### Calculated density and elastic constant C33 for crystals that contain cobalt

I calculated the density and elastic constant C33 of 18 crystals that contain cobalt with EAM, using LAMMPS, and the table lists the results.

```
crystal     structure  density (g/cm³)  C33 (GPa)
FeCo2Pt4         R-3m            17.17        337
Co2Au3           R-3m            15.97        254
CoNiCu3Pt        P3m1            11.69        259
CoPd8          I4/mmm            11.68        244
Fe2Co2NiPt       P4mm            11.65        246
CoNi6Pt        P4/mmm            11.26        242
Co6WMo         P4/mmm            10.72        215
Co3NiCu5Pt       P4mm            10.64        194
CoAg            P-3m1             9.71        228
CoCu6Ag        P4/mmm             9.01        146
CoCu5           P-3m1             8.91        238
Co3Ni3Cu2        P4mm             8.89        220
Co3Ni3Cu2       P-4m2             8.89        219
Co3Ni4Cu         P4mm             8.88        221
FeCoNi2         I-4m2             8.65        191
FeCo2Ni          P4mm             8.62        186
Fe2CoNi          P4mm             8.37        168
Zr4CoAg          I422             7.38        157
```

I see a general tendency for the elastic constant C33 to be higher in crystals whose density is higher. Co6WMo has a higher density than CoCu5 (10.72 g/cm³ against 8.91 g/cm³), yet its elastic constant C33 is lower: 215 GPa against 238 GPa. Co3NiCu5Pt and Co3Ni4Cu depart from the tendency as well. Although Co3NiCu5Pt has the higher density of the two (10.64 g/cm³ versus 8.88 g/cm³), its elastic constant C33 (194 GPa) is lower than that of Co3Ni4Cu (221 GPa). CoCu6Ag and CoCu5 have nearly the same density, 9.01 g/cm³ and 8.91 g/cm³, but clearly different elastic constants C33: 146 GPa and 238 GPa. The density ranges from 7.38 g/cm³ for Zr4CoAg to 17.17 g/cm³ for FeCo2Pt4.